This table holds the minimum direct gap and formation energy that I calculated for 16 crystals of three elements. The calculations were done with r2SCAN in VASP. I did not calculate the mean atomic mass. It is taken from the formula of each crystal.

<table>
<tr><th>crystal</th><th>minimum direct gap (eV)</th><th>formation energy (eV/atom)</th><th>mean atomic mass (u)</th></tr>
<tr><td>AlIn7N8 (P-42m)</td><td>0.320</td><td>−0.2900</td><td>58.9</td></tr>
<tr><td>GaInAs2 (Aem2)</td><td>0.390</td><td>−0.4117</td><td>83.6</td></tr>
<tr><td>Al2In3Sb5 (C2)</td><td>0.790</td><td>−0.2491</td><td>100.7</td></tr>
<tr><td>Al3BiAs2 (Imm2)</td><td>0.994</td><td>−0.3821</td><td>73.3</td></tr>
<tr><td>In2CdO4 (spinel)</td><td>1.602</td><td>−1.7200</td><td>58.0</td></tr>
<tr><td>TaAsO4 (P-4m2)</td><td>1.753</td><td>−1.9821</td><td>53.3</td></tr>
<tr><td>LaAuTe2 (Pnnm)</td><td>1.814</td><td>−1.1512</td><td>147.8</td></tr>
<tr><td>HfTi3O8 (R-3m)</td><td>1.964</td><td>−3.2703</td><td>37.5</td></tr>
<tr><td>SrCa2P2 (P-3m1)</td><td>2.276</td><td>−1.3394</td><td>45.9</td></tr>
<tr><td>YTeCl (P6_3mc)</td><td>2.536</td><td>−2.0048</td><td>84.0</td></tr>
<tr><td>Hg2IBr (I4mm)</td><td>2.641</td><td>−0.5073</td><td>152.0</td></tr>
<tr><td>NaYS2 (R-3m)</td><td>3.541</td><td>−2.1671</td><td>44.0</td></tr>
<tr><td>Si2Bi2O7 (Fd-3m)</td><td>3.876</td><td>−2.0073</td><td>53.3</td></tr>
<tr><td>AlGaO3 (Cc)</td><td>4.030</td><td>−2.6349</td><td>28.9</td></tr>
<tr><td>SnSiO4 (I-4)</td><td>4.183</td><td>−2.2360</td><td>35.1</td></tr>
<tr><td>YScO3 (R-3c)</td><td>4.398</td><td>−3.8046</td><td>36.4</td></tr>
</table>

The largest minimum direct gap in the table belongs to YScO3 (4.398 eV), the smallest to AlIn7N8 (0.320 eV). Crystals with a larger minimum direct gap mostly have a lower formation energy. An exception is Hg2IBr: its minimum direct gap (2.641 eV) is larger than that of TaAsO4 (1.753 eV), yet its formation energy (−0.5073 eV/atom) is higher than that of TaAsO4 (−1.9821 eV/atom). I record a further deviation for Si2Bi2O7 relative to HfTi3O8: the minimum direct gap of Si2Bi2O7 (3.876 eV) is larger than that of HfTi3O8 (1.964 eV), whereas the formation energy of Si2Bi2O7 (−2.0073 eV/atom) is higher than that of HfTi3O8 (−3.2703 eV/atom). Among the entries, 4 crystals contain indium. Their mean minimum direct gap comes to 0.776 eV, while the remaining crystals give 2.834 eV.